**A table of lattice parameter b, lattice parameter a and density for crystals of space group P2/m that contain nitrogen**

The table lists the lattice parameter b, lattice parameter a and density of 11 crystals of space group P2/m that contain nitrogen. All values were calculated with PBE in VASP.

```
crystal    b (Å)  a (Å)  density (g/cm³)
TiMo3N4     2.86  4.946              8.1
HfMo3N4     2.93  5.002             10.3
ZrMo3N4     2.93  5.024              8.5
Al5InN6     2.96  5.149              5.0
HfW2N3      3.08  5.279             15.2
YAlGa2N4    3.18  5.316              5.9
Sc7AlN8     3.16  5.484              4.2
YScAlGaN4   3.18  5.538              5.1
YSc4GaN6    3.22  5.584              4.9
YSc5N6      3.24  5.622              4.6
Li5NCl2     3.65  6.738              1.8
```

Crystals with a larger lattice parameter b tend to have a larger lattice parameter a. Compare YAlGa2N4 with Sc7AlN8. The lattice parameter b of YAlGa2N4 is larger, at 3.18 Å against 3.16 Å. But its lattice parameter a is smaller, at 5.316 Å against 5.484 Å. Along TiMo3N4 4.946 Å, ZrMo3N4 5.024 Å, HfMo3N4 5.002 Å, the lattice parameter a changes direction. The series differs in one element, which moves down its group. PBE tends to overestimate volumes slightly. This makes the densities slightly too low. The results do not establish that all these crystals can be prepared. A number of them are known only in theory.